Crystals that contain cobalt: elastic constant C12, mean nearest-neighbour distance and elastic constant C44

Below are 7 crystals that contain cobalt with their elastic constant C12, mean nearest-neighbour distance and elastic constant C44. The values come from calculations with PET-OMat-S, run in UPET.

```
crystal	C12 (GPa)	mean nearest-neighbour distance (Å)	C44 (GPa)
CrGaCo2 (Heusler)	173.23	2.4774	127.6
Mn4Co3Ni (P4/mmm)	123.61	2.4808	106.8
AlCoNi2 (R-3m)	119.28	2.4832	71.7
FeCo2Sn (Heusler)	141.61	2.5929	78.5
FeCo4Pt3 (I4/mmm)	45.67	2.6309	120.6
Al2CoAu (Heusler)	142.68	2.6335	62.3
FeCo2Au4 (R-3m)	135.26	2.7157	34.3
```

- Crystals with a higher elastic constant C44 mostly have a smaller mean nearest-neighbour distance.
- The tendency does not hold for FeCo4Pt3 and AlCoNi2. The elastic constant C44 of FeCo4Pt3 is higher (120.6 GPa, against 71.7 GPa for AlCoNi2). Its mean nearest-neighbour distance is larger (2.6309 Å, against 2.4832 Å).
- The mean nearest-neighbour distance is largest for FeCo2Au4 (2.7157 Å) and smallest for CrGaCo2 (2.4774 Å).